### A table of density of states near the Fermi level and volume per atom for crystals that contain zinc

In the following table, 11 crystals that contain zinc are compared by their density of states near the Fermi level and volume per atom, each value calculated with PBE in VASP.

```
crystal,DOS within 0.2 eV of the Fermi level (states/eV per atom),volume per atom (Å³)
ZnIr3N (Pm-3m),0.79,13.57
Ti2ZnPt (P4mm),0.62,15.78
Zn3Cu2O5 (R3m),0.58,12.13
ZnCu3O4 (Pm-3m),0.57,9.73
Mn2ZnAl4Ni (Pmmm),0.42,13.35
Zn2PbSb (Pm),0.40,23.31
Mg2Zn (P-62m),0.37,19.68
ZnHg3Se2S2 (I4/mmm),0.36,22.12
SrZn2Ga2 (P4/nmm),0.36,20.91
Zn3In (I4/mmm),0.30,18.15
NaZnSb (P4/nmm),0.11,25.06
```

A tendency can be seen for the density of states near the Fermi level to be lower in crystals whose volume per atom is larger. Zn2PbSb and Zn3In run against this tendency: the volume per atom of Zn2PbSb is larger (23.31 Å³ against 18.15 Å³), yet its density of states near the Fermi level is higher (0.40 states/eV per atom against 0.30 states/eV per atom). Further, the density of states near the Fermi level of ZnIr3N (0.79 states/eV per atom) is higher than that of ZnCu3O4 (0.57 states/eV per atom), even though ZnIr3N has the larger volume per atom of the two, with 13.57 Å³ against 9.73 Å³. For ZnIr3N, the volume per atom is 13.57 Å³ and the density of states near the Fermi level is 0.79 states/eV per atom. For Mn2ZnAl4Ni, the volume per atom is nearly the same at 13.35 Å³, while the density of states near the Fermi level is clearly different at 0.42 states/eV per atom.